Below are 13 crystals of four elements with their maximum zone-centre phonon frequency without LO shift and mean nearest-neighbour distance. Each value was calculated in SevenNet with SevenNet-0.

| crystal | structure | max. phonon at Γ, no LO shift (cm⁻¹) | mean nearest-neighbour distance (Å) |
|---|---|---|---|
| Mg2HfTiO6 | Fm-3m | 946.05 | 2.11 |
| KScHf2O6 | I-42m | 796.74 | 2.16 |
| MgZn2Sn3O6 | P3m1 | 541.31 | 2.08 |
| LiY3Zn2Pd2 | R-3m | 328.41 | 2.77 |
| Ba2MnReSb4 | I-4m2 | 173.54 | 3.03 |
| CaTiTeO2 | P3m1 | 529.40 | 2.23 |
| ErTaS2O2 | R-3m | 611.56 | 2.29 |
| AlInCd3O6 | R3m | 621.95 | 2.14 |
| PtSnBi2O6 | R-3 | 494.10 | 2.18 |
| ZrSnPb2O6 | I4/m | 728.81 | 2.21 |
| Au2PbSbP | Amm2 | 349.89 | 2.53 |
| KLiSO | P3m1 | 813.61 | 2.12 |
| ScAlGa2O6 | R3 | 659.11 | 1.94 |

The largest mean nearest-neighbour distance belongs to Ba2MnReSb4 (3.03 Å). The smallest mean nearest-neighbour distance belongs to ScAlGa2O6 (1.94 Å). Crystals with a higher maximum zone-centre phonon frequency without LO shift mostly have a smaller mean nearest-neighbour distance. There are exceptions. KScHf2O6 is an exception. Its maximum zone-centre phonon frequency without LO shift is higher than that of MgZn2Sn3O6 (796.74 cm⁻¹ against 541.31 cm⁻¹). Yet its mean nearest-neighbour distance is larger: 2.16 Å against 2.08 Å.